## Table of formation energy, shear modulus and bulk modulus for crystals that contain cadmium

The table lists the formation energy, shear modulus and bulk modulus of 16 crystals that contain cadmium, all calculated with MACE-MPA-0 in MACE.

\begin{tabular}{lrrr}
\hline
crystal & formation energy (eV/atom) & shear modulus (GPa) & bulk modulus (GPa) \\
\hline
Hf4Cd3SnO12 (Im-3) & -2.68 & 80 & 175.37 \\
Ti4AlCdC2 (P-6m2) & -0.67 & 71 & 123.51 \\
MgAlIn3CdO8 (R3m) & -2.03 & 54 & 132.29 \\
ZnCdSn4O10 (Amm2) & -1.65 & 44 & 130.72 \\
CdCuGeO4 (Pmc2\_1) & -1.24 & 38 & 105.56 \\
MgCd3Cu8 (P-4m2) & -0.04 & 36 & 88.61 \\
CdCu2SnO4 (P-31m) & -1.14 & 30 & 104.57 \\
Sc2CdSi2O8 (P-3c1) & -2.92 & 23 & 83.75 \\
Lu2CdS4 (spinel) & -1.69 & 22 & 65.54 \\
BeCd4Se5 (I-4) & -0.64 & 17 & 45.39 \\
Cd2Pb3Te4Se (R-3m) & -0.41 & 16 & 42.35 \\
CdBiS2I (C2/m) & -0.52 & 14 & 26.17 \\
Cd6TeSe3S2 (P3m1) & -0.59 & 13 & 40.40 \\
Cd3Hg2Te5 (R3m) & -0.37 & 13 & 34.54 \\
MgCd (R-3m) & -0.06 & 11 & 35.35 \\
Li6ZnCd (R-3m) & -0.14 & 10 & 18.18 \\
\hline
\end{tabular}

The formation energy ranges from -2.92 eV/atom for Sc2CdSi2O8 to -0.04 eV/atom for MgCd3Cu8. Crystals with a higher bulk modulus mostly have a lower formation energy. MgCd3Cu8 and CdBiS2I break the tendency. The bulk modulus is higher for MgCd3Cu8 (88.61 GPa, against 26.17 GPa), while the formation energy is higher for MgCd3Cu8 (-0.04 eV/atom, against -0.52 eV/atom). Likewise, Ti4AlCdC2 has a higher bulk modulus than Sc2CdSi2O8 (123.51 GPa against 83.75 GPa), and still its formation energy of -0.67 eV/atom is higher than the -2.92 eV/atom we compute for Sc2CdSi2O8.